Calculated maximum gap near the Fermi level, change in volume per atom, distance to the site's neighbours and substitution energy of gold-doped crystals

Using VASP with PBE, I obtained the maximum gap near the Fermi level, change in volume per atom, distance to the site's neighbours and substitution energy of 12 gold-doped crystals, listed in the table below.

| crystal | crystal structure | defect | max. gap near the Fermi level (eV) | change in volume (%) | mean distance to neighbours (Å) | substitution energy (eV) |
|---|---|---|---|---|---|---|
| BeBr2 | P3_121 | Au-doped, cell of 27 atoms | 3.088 | 3.21 | 2.6519 | 3.15 |
| MgF2 | rutile | Au-doped, +1.5% biaxial strain in the (001) plane, cell of 24 atoms | 2.347 | 3.76 | 2.2669 | 9.07 |
| CaMgF4 | I4_1md | Au-doped, cell of 24 atoms | 2.328 | 0.06 | 2.2993 | 9.58 |
| ZnS | P6_3mc | Au-doped, cell of 32 atoms | 1.486 | 0.77 | 2.4633 | 2.61 |
| MgZnO2 | P-4m2 | Au-doped, +2% biaxial strain in the (001) plane, cell of 32 atoms | 0.909 | 1.65 | 2.2844 | 6.81 |
| TiPtGe | half-Heusler | Au-doped, cell of 24 atoms | 0.882 | 0.86 | 2.6435 | 2.21 |
| MgZnCd2Te4 | I-4 | Au-doped, cell of 32 atoms | 0.870 | −1.00 | 2.7792 | 1.46 |
| MgHgS2 | P-4m2 | Au-doped, cell of 32 atoms | 0.801 | −0.91 | 2.5044 | 1.37 |
| ZnSe | zinc blende | Au-doped, cell of 32 atoms | 0.789 | 0.68 | 2.5833 | 2.19 |
| MgZn2O3 | P3m1 | Au-doped, cell of 36 atoms | 0.747 | 1.83 | 2.2628 | 7.21 |
| Mg2ZnS3 | Immm | Au-doped, cell of 30 atoms | 0.515 | 2.17 | 2.6791 | 1.95 |
| TiNiSn | I-4m2 | Au-doped, +0.75% biaxial strain in the (001) plane, cell of 24 atoms | 0.307 | 1.50 | 2.7064 | 0.80 |

The lowest substitution energy in this set is that of Au-doped TiNiSn (0.80 eV), and the highest is that of Au-doped CaMgF4 (9.58 eV). There is a general tendency for the distance to the site's neighbours to be smaller when the substitution energy is higher. For Au-doped BeBr2 and Au-doped MgHgS2, the trend is reversed: Au-doped BeBr2 has the higher substitution energy of the two (3.15 eV and 1.37 eV), but the distance to the site's neighbours of Au-doped BeBr2 (2.6519 Å) is larger than that of Au-doped MgHgS2 (2.5044 Å).

The defects are neutral, and their energies are for atoms exchanged with the pure elements.